**Computed outward shift of the neighbours and maximum shift of a host atom of indium vacancies in crystals that contain nitrogen**

All values in the table come from PBEsol calculations in the unnamed plane-wave code, and they cover the outward shift of the neighbours and maximum shift of a host atom of 9 indium vacancies in crystals that contain nitrogen.

```
crystal    crystal structure                                                                  defect  mean outward shift of neighbours (Å)  max. shift of a host atom (Å)
In2AsN                   R3m                              In vacancy (3-fold site), cell of 51 atoms                                  0.55                          0.554
InN                 wurtzite                                            In vacancy, cell of 35 atoms                                  0.23                          0.294
Al2In2P3N               P3m1                      In vacancy (next to 3 N and 1 P), cell of 31 atoms                                  0.22                          0.385
YInN2                 P4/mmm                                            In vacancy, cell of 31 atoms                                  0.20                          0.206
AlIn3N4                 P3m1                              In vacancy (site 3 of 3), cell of 31 atoms                                  0.15                          0.222
Lu3InN4                 C2/m                                            In vacancy, cell of 31 atoms                                  0.14                          0.156
YSc2InN4               I-4m2  In vacancy, −0.75% biaxial strain in the (001) plane, cell of 39 atoms                                  0.12                          0.132
ScAlInN3               P-3m1                              In vacancy (site 2 of 2), cell of 47 atoms                                  0.10                          0.132
Al3InN4                 P3m1                                            In vacancy, cell of 31 atoms                                  0.06                          0.193
```

On the whole, the outward shift of the neighbours rises with the maximum shift of a host atom in this table. The In vacancy in Al3InN4 doesn't follow this. Its maximum shift of a host atom is larger than that of the In vacancy in YSc2InN4 (0.193 Å against 0.132 Å), yet its outward shift of the neighbours, 0.06 Å, is smaller than the 0.12 Å of the In vacancy in YSc2InN4.